This table lists the longitudinal speed of sound, bulk modulus, volume per atom and Debye temperature of 20 crystals of space group Pm-3m. All values were calculated with LDA in SIESTA 5.4.2.

```
crystal	longitudinal speed of sound (km/s)	bulk modulus (GPa)	volume per atom (Å³)	elastic Debye temperature (K)
Na4H3I	4.3	21.3	21.14	299.52
Ge	4.2	78.3	19.10	251.74
Mg3CuO4	8.7	181.0	9.04	819.89
SrPb3S4	4.0	64.3	25.54	254.73
Cd4S3O	4.9	102.9	17.51	317.81
Pb4TeSe3	3.4	55.3	29.46	204.48
Hf3AlC	5.0	169.0	16.85	353.60
Na4H3Cl	5.7	27.8	16.28	447.22
ZrHf3N4	6.6	302.2	11.23	557.06
Zn3CdO4	6.3	195.4	10.30	488.13
Ba3SrCl8	4.1	42.4	29.33	215.67
Mg3NiO4	8.9	190.3	8.85	852.56
Si	6.9	102.4	15.71	407.67
Zr3HfN4	7.5	287.7	11.56	630.11
Mg8Si3Ge	7.3	59.6	20.91	545.95
Cd4SO3	5.2	143.7	13.99	361.84
Sc3AlN	8.4	122.8	16.31	670.83
BaSr3Cl8	4.3	43.9	27.41	232.21
HfTi3N4	8.4	305.2	9.75	768.51
Sc3InN4	8.6	217.3	11.34	757.49
```

Which crystal has the largest volume per atom? It is Pb4TeSe3, at 29.46 Å³. The smallest belongs to Mg3NiO4, at 8.85 Å³. A rough rule holds in this set. A larger volume per atom tends to come with a lower Debye temperature. Treat it as a tendency only. The trend does not hold for every pair. Compare Mg8Si3Ge with Cd4SO3. The volume per atom of Mg8Si3Ge is 20.91 Å³, that of Cd4SO3 is 13.99 Å³. But the Debye temperature of Mg8Si3Ge is higher, at 545.95 K against 361.84 K. Split the table in two. The 3 crystals that contain strontium have a mean volume per atom of 27.43 Å³. The others have a mean of 15.25 Å³.

Expect LDA to give volumes slightly below measurement. The densities will be slightly above.